Computed mean nearest-neighbour distance and band gap across films that contain arsenic

Here are calculated values for 14 films that contain arsenic, covering mean nearest-neighbour distance and band gap, obtained with r2SCAN using VASP.

| crystal | crystal structure | film | mean nearest-neighbour distance (Å) | band gap (eV) |
|---|---|---|---|---|
| AlGaAsP(11-20) | P3m1 | 3.9 Å | 2.3266 | 2.260 |
| PdPtAs4(100) | P-1 | 8.4 Å | 2.4233 | 0.000 |
| TaAs2(100) | C2/m | 12.2 Å | 2.6068 | 0.000 |
| InAs(001) | Pa-3 | 11.1 Å | 2.6001 | 0.617 |
| CaAgAs(11-20) | P6_3/mmc | 8.8 Å | 2.6938 | 0.496 |
| YCuAs2(100) | P4/nmm | 7.7 Å | 2.5332 | 0.000 |
| In3AsP2(100) | I4/mmm | 7.8 Å | 2.6500 | 0.000 |
| AlInAsP(100) | Pmn2_1 | 6.1 Å | 2.4084 | 0.971 |
| AlAs(110) | zinc blende | 6.1 Å | 2.4355 | 0.621 |
| Al5As3P2(11-20) | R3m | 4.0 Å | 2.3358 | 2.456 |
| BaRh2As2(101) | I4/mmm | 7.7 Å | 2.5722 | 0.000 |
| Al3BiSbAs(11-20) | P3m1 | 6.4 Å | 2.5717 | 0.316 |
| CdGeAs2(110) | I-42d | 6.3 Å | 2.4544 | 0.673 |
| Ga3InAs2P2(010) | Cm | 8.0 Å | 2.3853 | 1.439 |

The mean nearest-neighbour distance spans from 2.3266 Å for AlGaAsP(11-20) up to 2.6938 Å for CaAgAs(11-20). The band gap and the mean nearest-neighbour distance broadly run against each other here: where the first is larger, the second is usually smaller. The trend breaks for InAs(001) relative to PdPtAs4(100), where a larger band gap (0.617 eV rather than 0.000 eV) comes with a mean nearest-neighbour distance that is larger, namely 2.6001 Å rather than 2.4233 Å.